# Computed maximum zone-centre phonon frequency without LO shift, band gap and basal-plane lattice thermal conductivity at 300 K for a set of crystals of space group R-3m that contain sulfur

All entries in the table below, the maximum zone-centre phonon frequency without LO shift, band gap and basal-plane lattice thermal conductivity at 300 K of 7 crystals of space group R-3m that contain sulfur, are results of calculations with PBEsol performed in GPAW.

```
crystal  max. phonon at Γ, no LO shift (cm⁻¹)  band gap (eV)  basal-plane lattice thermal conductivity at 300 K (W/(m K))
RbLaS2                                    239          2.506                                                          3.6
KLaS2                                     239          2.525                                                          4.7
InTlS2                                    269          0.346                                                          1.4
RbYS2                                     269          2.154                                                          4.8
NaInS2                                    285          1.795                                                          3.2
RbScS2                                    326          1.617                                                          5.1
LiScS2                                    366          1.341                                                          7.6
```

The band gap and the maximum zone-centre phonon frequency without LO shift broadly run against each other: where the band gap is larger, the maximum zone-centre phonon frequency without LO shift is usually lower. Compare RbScS2 with InTlS2. Although RbScS2 has the larger band gap (1.617 eV versus 0.346 eV), its maximum zone-centre phonon frequency without LO shift of 326 cm⁻¹ is higher than that of InTlS2, which is 269 cm⁻¹. In the series RbScS2 326 cm⁻¹, RbYS2 269 cm⁻¹, RbLaS2 239 cm⁻¹, only one element changes, moving down a group of the periodic table, and the maximum zone-centre phonon frequency without LO shift falls at every step.